The table reports lattice parameter a and density for 6 crystals of space group I4/mmm that contain vanadium. These values were not measured but calculated, with OFR2 in VASP. It should be kept in mind that the mean atomic mass follows from the formula and is not a calculated result.

```
crystal,mean atomic mass (u),a (Å),density (g/cm³)
VNi3,57,3.48,8.7
Nb7V,88,4.59,8.5
V2Sn,74,3.24,7.9
V2In,72,3.17,7.7
V2Ga,57,3.11,7.0
V2Al,43,3.10,5.1
```

The largest lattice parameter a in the table is found for Nb7V (4.59 Å), and the smallest lattice parameter a for V2Al (3.10 Å). Crystals with a higher density tend to have a larger lattice parameter a as well. The tendency does not hold for VNi3 and Nb7V. With a density of 8.7 g/cm³, VNi3 exceeds Nb7V (8.5 g/cm³), but its lattice parameter a, 3.48 Å, is smaller than that of Nb7V, 4.59 Å.